This page collects the calculated Fermi velocity, density, band gap and density of states near the Fermi level of 11 crystals of space group Fm-3m, obtained with r2SCAN in GPAW.

| crystal | mean Fermi velocity (×10⁵ m/s) | density (g/cm³) | band gap (eV) | DOS within 0.2 eV of the Fermi level (states/eV per atom) |
|---|---|---|---|---|
| Ni3Sn | 4.828 | 9.7 | 0.00 | 0.68 |
| ZrZn3 | 5.765 | 7.5 | 0.00 | 0.30 |
| Li3La | 2.389 | 2.5 | 0.00 | 1.08 |
| Ca3Ga | 3.974 | 2.6 | 0.00 | 0.68 |
| Au3Sn | 11.356 | 15.1 | 0.00 | 0.20 |
| Au3Ge | 12.046 | 15.3 | 0.00 | 0.18 |
| Pd3Sn | 8.808 | 11.2 | 0.00 | 0.40 |
| Li3Ge | 7.727 | 2.6 | 0.00 | 0.32 |
| LaMg3 | 6.065 | 3.3 | 0.00 | 0.46 |
| Cu3Sn | 13.132 | 9.1 | 0.00 | 0.20 |
| Cu3Sb | 6.476 | 8.8 | 0.00 | 0.28 |

In most cases, a crystal with a higher density also has a higher Fermi velocity. Ni3Sn and Li3Ge are an exception. With 9.7 g/cm³ against 2.6 g/cm³, Ni3Sn has the higher density, yet its Fermi velocity of 4.828 ×10⁵ m/s is lower than the 7.727 ×10⁵ m/s of Li3Ge. Averaged over the 4 crystals that contain tin, the density is 11.3 g/cm³. For the others it is 6.1 g/cm³.